# Project table of crystals that contain lead with density of states near the Fermi level, density and volume per atom

We ran PBEsol calculations in CP2K on 21 crystals that contain lead and collected their density of states near the Fermi level, density and volume per atom in the table below.

```
crystal	structure	DOS within 0.2 eV of the Fermi level (states/eV per atom)	density (g/cm³)	volume per atom (Å³)
GeSn2Pb3	Imm2	0.25	6.9	37.6
Si3Sn2Pb3	R3m	0.12	6.0	32.5
SrPb3	Cu3Au type	0.35	9.1	32.3
PbSb	P4/mmm	0.64	8.5	32.2
Ge5Sn4Pb	R3m	0.16	5.7	30.7
SiGe4Sn2Pb	Pm	0.11	5.6	28.5
Si5Pb3	R3m	0.10	5.6	28.1
BaPbNCl	Pmm2	0.28	5.9	27.7
CdPbP2	R3m	0.19	5.8	27.5
LiPb	P4/mmm	0.34	7.8	22.7
Sc2Pd2Pb	P4/mbm	0.54	8.8	19.3
CoNiPbS4	Cm	0.63	5.6	19.1
Si2SnPbC2	Imm2	0.20	6.1	18.3
Pd5SnPb	R3m	0.54	11.3	18.0
V3Pb	Pm-3n	1.54	9.7	15.5
VPb2BiO6	P4/mmm	0.17	8.8	14.5
ZrNbPb2O6	P4mm	0.35	8.1	14.2
Co2Ni2GePb	P3m1	1.06	10.6	13.4
TiNbPb2O6	P4/mmm	0.24	8.4	12.9
MoPbO3	cubic perovskite	0.41	9.1	12.9
RuPbO3	cubic perovskite	0.57	9.5	12.5
```

If we take only the 4 crystals that contain silicon, the density averages 5.8 g/cm³. Over the remaining crystals it averages 8.2 g/cm³. On the whole, the density of states near the Fermi level goes up as the density goes up. Expect some exceptions. An exception to watch for is VPb2BiO6. Its density of 8.8 g/cm³ is above the 5.6 g/cm³ of CoNiPbS4, and still its density of states near the Fermi level (0.17 states/eV per atom) is lower than that of CoNiPbS4 (0.63 states/eV per atom).